### Minimum direct gap, electron affinity and ionisation energy for a set of films that contain selenium

Below, 6 films that contain selenium are listed together with their minimum direct gap, electron affinity and ionisation energy. All values were obtained from calculations with PBE+rVV10L in VASP 6.6.1. The geometries were taken from an earlier relaxation with PBEsol.

\begin{tabular}{lrrrrr}
\hline
crystal & crystal structure & film & minimum direct gap (eV) & electron affinity (eV) & ionisation energy (eV) \\
\hline
BeSe(110) & zinc blende & 5.4 Å & 2.21 & 4.344 & 6.067 \\
Sn3Te2Se(11-20) & P-3m1 & 8.7 Å & 0.56 & 4.026 & 4.469 \\
SnPb5Se6(010) & C2/m & 12.9 Å & 0.56 & 3.796 & 4.339 \\
Pb3Te2Se(110) & I4/mmm & 9.5 Å & 0.65 & 3.785 & 4.431 \\
Pb2SeS(110) & P4/mmm & 12.0 Å & 1.02 & 3.351 & 4.370 \\
BaSe(001) & rock salt & 9.9 Å & 1.83 & 2.405 & 4.232 \\
\hline
\end{tabular}

A general tendency is observed for the ionisation energy and the electron affinity to rise together. An exception is formed by Pb3Te2Se(110) and SnPb5Se6(010): Pb3Te2Se(110) has the higher ionisation energy (4.431 eV against 4.339 eV), yet its electron affinity is smaller (3.785 eV against 3.796 eV). With 4.344 eV, the electron affinity of BeSe(110) is the largest in the table. That of BaSe(001), 2.405 eV, is the smallest.